The band gap, Fermi velocity, formation energy and density of 7 crystals that contain scandium were calculated with revTPSS. The program was VASP 6.6.1. The results are in the table.

```
crystal	band gap (eV)	mean Fermi velocity (×10⁵ m/s)	formation energy (eV/atom)	density (g/cm³)
ScInAg2 (Heusler)	0.0	6.255	-0.35	8.34
ScAlAg2 (Heusler)	0.0	6.171	-0.34	6.88
ScAl2 (P6/mmm)	0.0	5.486	-0.46	3.03
ScGa2 (P6/mmm)	0.0	5.862	-0.65	6.00
ScB2 (P6/mmm)	0.0	6.218	-0.89	3.71
ScCdAg2 (Heusler)	0.0	5.273	-0.26	8.38
MgScAg2 (Heusler)	0.0	5.245	-0.26	6.36
```

- ScCdAg2 has the highest density in the table, 8.38 g/cm³. The lowest density belongs to ScAl2, with 3.03 g/cm³.
- The density and the formation energy mostly rise together. A crystal with a higher density usually has a higher formation energy.
- The trend has exceptions. One is ScInAg2. Its density is 8.34 g/cm³, above the 6.36 g/cm³ of MgScAg2. But its formation energy, -0.35 eV/atom, is lower than the -0.26 eV/atom of MgScAg2.